### Crystals of space group R-3m compared by minimum direct gap and elastic constant C44

The table lists minimum direct gap and elastic constant C44 for 15 crystals of space group R-3m, calculated with r2SCAN in the unnamed plane-wave code.

| crystal | minimum direct gap (eV) | C44 (GPa) |
|---|---|---|
| Ca3MgC4N8 | 4.32 | 6 |
| SiC4 | 3.40 | 264 |
| ScAgO2 | 3.26 | 11 |
| AlGaAg2O4 | 2.72 | 15 |
| GaAgO2 | 2.32 | 14 |
| AlGaAu2O4 | 2.19 | 31 |
| SrNiF6 | 2.16 | 30 |
| Sc3InN4 | 2.03 | 118 |
| Sc3GaN4 | 1.95 | 112 |
| Sc3AlN4 | 1.92 | 150 |
| LiRhO2 | 1.88 | 40 |
| CuBiO2 | 1.54 | 9 |
| AlIn3N4 | 1.33 | 111 |
| LaY4N5 | 0.78 | 111 |
| InAgS2 | 0.43 | 9 |

The minimum direct gaps do not follow the elastic constants C44 in any recognisable pattern. No crystal here exceeds the elastic constant C44 of SiC4, which is 264 GPa, and none falls below that of Ca3MgC4N8, which is 6 GPa. Replacing one element by its heavier group neighbours, as in Sc3AlN4 150 GPa, Sc3GaN4 112 GPa, Sc3InN4 118 GPa, moves the elastic constant C44 in both directions.